Listed are 20 crystals that contain germanium with their Young's modulus and minimum optical phonon frequency, as calculated with PET-MAD-S 1.6+D3(BJ) in UPET.

```
crystal     structure  Young's modulus (GPa)  min. optical phonon at Γ (cm⁻¹)
GeSn2Se4S2         Cm                     49                             51.0
Ru4Ge3C            R3                    214                            122.3
SiGe5N8          R-3m                    446                            158.0
ZnGeN2            R3m                    228                            133.1
InGeTe3           R-3                     37                             39.4
Mg2SiGeN4          Pc                    252                            189.0
GeSnS4           P2/m                     57                             89.5
Ge2Sn2Se7S         Cm                     46                             23.8
GaTlGe2Te2        R3m                     44                             30.7
GeSnSe3S         P3m1                     46                             25.8
Zn3Si2GeN6       P31m                    255                            151.2
MgGeN2           P3m1                    211                            170.0
GeBiTe3         P-31m                     34                             29.4
ZnGeN2           R-3m                    286                            108.0
GeSnSe2S2        C2/m                     52                             81.1
GeSnBi4Se8         Cm                     48                             34.1
GeSeS            C2/m                     52                             93.4
GeSnSb4Te8         Cm                     44                             33.9
HfGeSeS3         P3m1                     51                             23.0
Ru2SiGe          P2_1                    189                            117.3
```

The minimum optical phonon frequency ranges from 23.0 cm⁻¹ for HfGeSeS3 to 189.0 cm⁻¹ for Mg2SiGeN4. A higher minimum optical phonon frequency tends to go with a higher Young's modulus. InGeTe3 departs from this: its minimum optical phonon frequency is higher than that of HfGeSeS3 (39.4 cm⁻¹ against 23.0 cm⁻¹), yet its Young's modulus is lower (37 GPa against 51 GPa). Calculations of this kind do not show whether all of these crystals can be made, and some exist only on paper.